This table lists the electron affinity, band gap and ionisation energy of 11 films with (11-20) faces. We calculate all values with revPBE in GPAW. All structures use geometries that PBEsol relaxed beforehand.

\begin{tabular}{lrrrrr}
\hline
crystal & crystal structure & film & electron affinity (eV) & band gap (eV) & ionisation energy (eV) \\
\hline
MgZn2CdS4(11-20) & P3m1 & 3.9 Å & 3.1 & 3.19 & 6.25 \\
AlN(11-20) & wurtzite & 4.7 Å & 3.1 & 2.16 & 5.25 \\
In2AsP(11-20) & P3m1 & 8.4 Å & 3.6 & 1.48 & 5.07 \\
CdZnS2(11-20) & P3m1 & 5.9 Å & 3.6 & 2.43 & 6.07 \\
GaCuSO(11-20) & P3m1 & 3.5 Å & 3.7 & 1.60 & 5.32 \\
Al2SbP(11-20) & P3m1 & 8.2 Å & 3.7 & 1.29 & 5.04 \\
AlGaSbP(11-20) & R3m & 8.2 Å & 4.0 & 0.92 & 4.94 \\
Al2GaP3(11-20) & P3m1 & 7.7 Å & 4.1 & 1.38 & 5.49 \\
ZnHgSe2(11-20) & P3m1 & 8.3 Å & 4.1 & 1.38 & 5.51 \\
In3SbP2(11-20) & P3m1 & 6.5 Å & 4.3 & 0.53 & 4.82 \\
Ga2InSbP2(11-20) & P3m1 & 6.1 Å & 4.5 & 0.26 & 4.78 \\
\hline
\end{tabular}

Averaged over the 6 crystals that contain phosphorus, the electron affinity comes to 4.0 eV. The other crystals give a mean of 3.5 eV. As a rule, though not without exceptions, the electron affinity is smaller where the band gap is larger. Compare Al2GaP3(11-20) with Al2SbP(11-20): Al2GaP3(11-20) has a larger band gap (1.38 eV against 1.29 eV), and still its electron affinity is larger (4.1 eV against 3.7 eV).